Each row gives one of 14 films with (11-20) faces. The columns hold the ionisation energy, electron affinity and band gap, as calculated with LAK in VASP. The geometries used here come from an earlier relaxation with PBE.

```
crystal            crystal structure    film  ionisation energy (eV)  electron affinity (eV)  band gap (eV)
In2PN(11-20)                    P3m1   7.8 Å                   5.548                   4.580            1.0
GaAlP2(11-20)                    R3m  11.7 Å                   5.970                   4.117            1.9
Al5SbAs3P(11-20)                 R3m   8.2 Å                   5.381                   4.004            1.4
Cd2TeSe(11-20)                  P3m1  11.3 Å                   5.719                   3.984            1.7
GaInSb2(11-20)                   R3m  11.4 Å                   4.687                   3.960            0.7
CdZnS2(11-20)                    R3m   8.0 Å                   6.450                   3.835            2.6
AlInAsP(11-20)                   R3m   8.2 Å                   5.620                   3.782            1.8
Al2GaSb2As(11-20)               P3m1   4.3 Å                   5.349                   3.528            1.8
Al2BiAs(11-20)                  P3m1  12.8 Å                   4.481                   3.516            1.0
Mg4CdSe5(11-20)                  R3m   4.3 Å                   6.593                   3.307            3.3
Mg2AsI(11-20)                    R3m   4.4 Å                   5.428                   3.122            2.3
NaBiSeS(11-20)                   R3m   8.3 Å                   5.095                   2.991            2.1
AlN(11-20)                  wurtzite  11.0 Å                   6.067                   2.561            3.5
LaLuO3(11-20)                   P3m1   3.8 Å                   4.864                   1.568            3.3
```

AlN(11-20) has the largest band gap in the table, at 3.5 eV. GaInSb2(11-20) has the smallest, at 0.7 eV. Where the band gap is larger, the electron affinity is mostly smaller.

GaAlP2(11-20) and Al2BiAs(11-20) do not fit the tendency. The band gap is 1.9 eV for GaAlP2(11-20) and 1.0 eV for Al2BiAs(11-20). The electron affinity is 4.117 eV for GaAlP2(11-20) and 3.516 eV for Al2BiAs(11-20), so the electron affinity of GaAlP2(11-20) is larger. The mean band gap is 1.2 eV for the 3 crystals that contain indium. It is 2.3 eV for the remaining ones.